Table of mean nearest-neighbour distance and density for crystals that contain silicon

The table covers 18 crystals that contain silicon. Their mean nearest-neighbour distance and density were not measured but calculated, using LDA as implemented in Quantum ESPRESSO. The column of mean atomic mass was derived from the chemical formula alone and was not calculated.

```
crystal      structure  mean nearest-neighbour distance (Å)  density (g/cm³)  mean atomic mass (u)
Si2GeO6           C222                                 1.61              2.9                 24.98
ZrSi5N8            I-4                                 1.75              4.0                 24.55
MgSiN2            R-3m                                 1.97              4.1                 20.10
SiO2          P4_2/mnm                                 1.76              4.3                 20.03
ZrTiSi2          P-6m2                                 2.51              4.8                 48.82
Ti2VSi2         P4/mbm                                 2.42              4.9                 40.57
GaSi         CsCl type                                 2.74              5.1                 48.90
CoNiSi4           R-3m                                 2.27              5.1                 38.33
NiPdRuSi6         P3m1                                 2.36              5.6                 48.30
LaCu2Si2          Fmmm                                 2.53              6.6                 64.43
CoPtRu2Si8        P2/m                                 2.34              6.6                 56.74
CoSi              C2/m                                 2.28              7.0                 43.51
ZrNbSiGe          Pmm2                                 2.63              7.1                 71.21
WSi2          fluorite                                 2.51              8.2                 80.00
ZrCo6Si2Ge4      P-6m2                                 2.38              8.4                 60.89
ZrHfSiC         P4/mmm                                 2.48              8.4                 77.45
RuSi             P2_13                                 2.36              8.5                 64.58
OsSi         CsCl type                                 2.53             14.6                109.16
```

In most pairs of crystals, the one with the higher density also had the higher mean atomic mass. Not every pair followed it. SiO2 had a higher density than Si2GeO6 (4.3 g/cm³ against 2.9 g/cm³), but a mean atomic mass of 20.03 u, which was lower than the 24.98 u of Si2GeO6. Although the atoms of Si2GeO6 are heavier than those of SiO2, Si2GeO6 has the lower density. This is because its volume per atom, 14.19 Å³, exceeds that of SiO2, 7.68 Å³, by enough to outweigh the greater mass. OsSi came out with the highest density (14.6 g/cm³), while Si2GeO6 had the lowest (2.9 g/cm³). These calculations did not show whether all of these crystals can be made, and some of them exist only on paper.